This table lists the mean nearest-neighbour distance and surface energy of 14 films with (100) faces that contain oxygen. All values were calculated with rigid-ion Morse in LAMMPS.

```
crystal         crystal structure    film  mean nearest-neighbour distance (Å)  surface energy (J/m²)
Sc2O3(100)                   C2/m  22.5 Å                                2.071                   1.71
GeO2(100)                  rutile   6.7 Å                                1.799                   2.10
TiO2(100)                P4_2/mnm  11.5 Å                                1.898                   1.85
BaSrZr2O6(100)              I-42m   8.8 Å                                2.171                   1.95
SiGeO4(100)                Pmn2_1   5.5 Å                                1.670                   1.26
TiSnO4(100)                 I-4m2   5.8 Å                                1.899                   1.58
ZrSiO4(100)                 I-4m2   3.7 Å                                1.760                   1.64
ZrTi3O8(100)                 Cmmm   9.7 Å                                1.912                   1.82
Mg3ZnO4(100)               I4/mmm   4.3 Å                                2.091                   1.07
MgTiO3(100)                  C2/m   6.3 Å                                1.843                   0.67
SnO2(100)                    I4/m  10.7 Å                                2.010                   1.26
MgZn3O4(100)                 Imm2   5.2 Å                                1.982                   1.15
MgZnO2(100)                  Ama2  11.5 Å                                1.942                   1.34
MgZn2O3(100)                   C2   9.7 Å                                1.934                   1.29
```

- GeO2(100) has the highest surface energy in the table, at 2.10 J/m². The lowest surface energy belongs to MgTiO3(100), at 0.67 J/m².
- The mean nearest-neighbour distance and the surface energy do not follow each other in any clear way here.
- Sc2O3(100) and Mg3ZnO4(100) have nearly the same mean nearest-neighbour distance (2.071 Å and 2.091 Å) but clearly different surface energies: 1.71 J/m² and 1.07 J/m².
- The 5 crystals that contain magnesium have a mean surface energy of 1.10 J/m². The others have a mean of 1.69 J/m².